For 9 crystals of space group I-4m2 that contain nickel, the lattice parameter a, formation energy and density of states near the Fermi level were calculated with PBE using CP2K 2026.2, and the results are given below.

```
crystal       a (Å)  formation energy (eV/atom)  DOS within 0.2 eV of the Fermi level (states/eV per atom)
NiPtSi       3.9369                     -0.5544                                                      0.525
HfNiRuSi2    3.8279                     -0.7190                                                      0.465
Ni3Pt3Si2Ge  3.8252                     -0.4519                                                      0.337
NbAl2Ni      3.8071                     -0.2787                                                      0.864
ZrCoNiSi2    3.7632                     -0.7807                                                      0.538
HfCoNiSi2    3.7388                     -0.7376                                                      0.515
TiCoNiSi2    3.6082                     -0.5851                                                      0.787
TaCoNiSi2    3.5838                     -0.4519                                                      0.667
NbNiSi2      3.5627                     -0.3839                                                      0.414
```

NiPtSi had the largest lattice parameter a in the table (3.9369 Å), and NbNiSi2 had the smallest lattice parameter a (3.5627 Å). The lattice parameter a showed no clear dependence on formation energy across the table. For TiCoNiSi2 3.6082 Å, ZrCoNiSi2 3.7632 Å, HfCoNiSi2 3.7388 Å, in which one element moved down its group, the lattice parameter a did not follow a single direction. The 4 crystals that contain cobalt had a mean lattice parameter a of 3.6735 Å, the others one of 3.7920 Å.